**Computed formation energy, Poisson's ratio and transverse speed of sound for a set of crystals that contain carbon**

We calculated the formation energy, Poisson's ratio and transverse speed of sound of 12 crystals that contain carbon at the MACE-MPA-0 level with MACE. The values are listed in the table below.

| crystal | structure | formation energy (eV/atom) | Poisson's ratio | transverse speed of sound (km/s) |
|---|---|---|---|---|
| Hf4TiC5 | Immm | -0.969 | 0.2069 | 4.2 |
| Hf5As4C | R-3m | -0.895 | 0.2839 | 2.6 |
| HfNbC2 | Fd-3m | -0.814 | 0.2383 | 4.3 |
| YScC3N6 | Cm | -0.806 | 0.3393 | 3.6 |
| Ti2TaNbC4 | P4/mmm | -0.780 | 0.2218 | 5.1 |
| HfTaNb2C4 | P4/mmm | -0.713 | 0.2412 | 4.4 |
| HfWCN | P3m1 | -0.544 | 0.3235 | 2.4 |
| Nb4Al3C6 | P6_3/mmc | -0.371 | 0.2863 | 4.7 |
| TaNb7C8 | Fmm2 | -0.206 | 0.3843 | 3.2 |
| Ta3SiC4 | P-43m | 0.045 | 0.3724 | 2.2 |
| Ge11C | P3m1 | 0.218 | 0.2731 | 2.6 |
| Si2Ge3Pb2C | Pmm2 | 0.348 | 0.4081 | 1.2 |

The values of formation energy span the interval between -0.969 eV/atom, for Hf4TiC5, and 0.348 eV/atom, for Si2Ge3Pb2C. On the whole, the Poisson's ratio tends to be higher where the formation energy is higher. Ge11C and YScC3N6 provide a counterexample. The formation energy of Ge11C is higher (0.218 eV/atom against -0.806 eV/atom), but the Poisson's ratio of Ge11C is lower (0.2731 against 0.3393). The 5 crystals that contain hafnium have a mean formation energy of -0.787 eV/atom, compared with -0.222 eV/atom for the remainder.